This table reports calculated maximum shift of a host atom and maximum gap near the Fermi level for 12 point defects in crystals that contain arsenic. All values come from LDA calculations performed in CP2K.

| crystal | crystal structure | defect | max. shift of a host atom (Å) | max. gap near the Fermi level (eV) |
|---|---|---|---|---|
| Al2AsP | P-4m2 | As vacancy, cell of 31 atoms | 0.377 | 0.3 |
| Ga2InAsP2 | Cm | In vacancy, cell of 35 atoms | 0.313 | 0.8 |
| Ge2As2Te5 | P-3m1 | As vacancy, cell of 35 atoms | 0.286 | 0.3 |
| Al2GaAsP2 | P3m1 | Ga vacancy, cell of 23 atoms | 0.249 | 0.9 |
| Al3SbAs2 | P3m1 | Al vacancy (next to 4 As), cell of 23 atoms | 0.236 | 0.9 |
| Al2GaAs3 | P3m1 | Ga interstitial, cell of 25 atoms | 0.184 | 0.6 |
| Al5InAs6 | P3m1 | In-on-Al antisite (site 4 of 5), cell of 48 atoms | 0.149 | 1.0 |
| AlIn4As4P | Cm | Al-on-In antisite (site 2 of 4), cell of 30 atoms | 0.144 | 0.2 |
| AsP | – | As-on-P antisite (site 3 of 3), sheet, cell of 36 atoms | 0.109 | 0.4 |
| Ga2AsP | P-4m2 | Ga-on-P antisite, cell of 32 atoms | 0.079 | 0.6 |
| Al4AsP3 | I-42m | P-on-As antisite, −0.5% biaxial strain in the (001) plane, cell of 40 atoms | 0.060 | 1.4 |
| Ga3AlAs4 | P3m1 | Al-on-Ga antisite (site 1 of 3), cell of 32 atoms | 0.004 | 0.7 |

The maximum shift of a host atom ranges from 0.004 Å for the Al-on-Ga antisite in Ga3AlAs4 to 0.377 Å for the As vacancy in Al2AsP. No clear relation between maximum shift of a host atom and maximum gap near the Fermi level is apparent in this table.